# Results for crystals of space group P3m1: mean nearest-neighbour distance and band gap

Calculations with SCAN+rVV10 in VASP 6.6.1 gave the mean nearest-neighbour distance and band gap of 11 crystals of space group P3m1, which are listed in the table. No calculation was needed for the mean atomic mass, which followed from the formula.

```json
[
  {"crystal": "InSiCN", "mean nearest-neighbour distance (Å)": 1.89, "mean atomic mass (u)": 42, "band gap (eV)": 1.89},
  {"crystal": "GeSiC2", "mean nearest-neighbour distance (Å)": 1.91, "mean atomic mass (u)": 31, "band gap (eV)": 1.96},
  {"crystal": "HfZnN2", "mean nearest-neighbour distance (Å)": 2.02, "mean atomic mass (u)": 68, "band gap (eV)": 2.63},
  {"crystal": "AlSiP", "mean nearest-neighbour distance (Å)": 2.33, "mean atomic mass (u)": 29, "band gap (eV)": 1.28},
  {"crystal": "GeS", "mean nearest-neighbour distance (Å)": 2.41, "mean atomic mass (u)": 52, "band gap (eV)": 0.66},
  {"crystal": "AgGaS2", "mean nearest-neighbour distance (Å)": 2.43, "mean atomic mass (u)": 60, "band gap (eV)": 1.14},
  {"crystal": "AlIn3P4", "mean nearest-neighbour distance (Å)": 2.47, "mean atomic mass (u)": 62, "band gap (eV)": 1.50},
  {"crystal": "NiAuPdSn", "mean nearest-neighbour distance (Å)": 2.51, "mean atomic mass (u)": 120, "band gap (eV)": 0.00},
  {"crystal": "GeSe", "mean nearest-neighbour distance (Å)": 2.55, "mean atomic mass (u)": 76, "band gap (eV)": 0.20},
  {"crystal": "GeTe", "mean nearest-neighbour distance (Å)": 2.74, "mean atomic mass (u)": 100, "band gap (eV)": 0.00},
  {"crystal": "HgSnS2", "mean nearest-neighbour distance (Å)": 2.81, "mean atomic mass (u)": 96, "band gap (eV)": 0.49}
]
```

Crystals with a larger mean nearest-neighbour distance mostly had a smaller band gap. An exception appeared between HgSnS2 and NiAuPdSn. The mean nearest-neighbour distance was 2.81 Å for HgSnS2 and 2.51 Å for NiAuPdSn, but the band gap was 0.49 eV and 0.00 eV, so the band gap of HgSnS2 was larger.

Likewise, HfZnN2 showed the larger mean nearest-neighbour distance (2.02 Å, compared with 1.89 Å for InSiCN), while its band gap was larger (2.63 eV, compared with 1.89 eV). Across the table, the mean nearest-neighbour distance ranged from 1.89 Å for InSiCN to 2.81 Å for HgSnS2.